The 10 gallium-doped crystals in this table are compared by substitution energy and density of states near the Fermi level. The calculations used PBEsol and were run in CP2K.

```
crystal   crystal structure                                                                defect  substitution energy (eV)  DOS within 0.4 eV of the Fermi level (states/eV per atom)
NiTe              NiAs type  Ga-doped, +0.5% biaxial strain in the (0001) plane, cell of 32 atoms                     0.798                                                       0.62
CaSb2                  Cmcm                                            Ga-doped, cell of 24 atoms                     0.412                                                       0.34
Pt2MoSi3             Pmc2_1                                            Ga-doped, cell of 24 atoms                     0.270                                                       0.20
AgSnSe2                R-3m                                            Ga-doped, cell of 28 atoms                     0.147                                                       0.28
Al7Cu                  P2/m                                            Ga-doped, cell of 32 atoms                     0.056                                                       0.38
Al4Ag                 P-6m2                                            Ga-doped, cell of 40 atoms                     0.018                                                       0.37
InPt3            Cu3Au type                                            Ga-doped, cell of 32 atoms                    -0.277                                                       0.64
YSi2                 P6/mmm                                            Ga-doped, cell of 24 atoms                    -0.288                                                       0.50
WSiGe                  I4mm                                            Ga-doped, cell of 27 atoms                    -0.358                                                       0.21
Si3GeC2                Pmm2                                            Ga-doped, cell of 24 atoms                    -0.416                                                       0.11
```

Sorted by substitution energy, the crystals show no systematic order in density of states near the Fermi level. The 4 crystals that contain silicon have a mean substitution energy of -0.198 eV. For the others the mean is 0.192 eV. Ga-doped NiTe has the highest substitution energy in the table (0.798 eV). The lowest substitution energy is found for Ga-doped Si3GeC2 (-0.416 eV). The defects carry no charge, and the atoms added or removed are exchanged with the pure elements.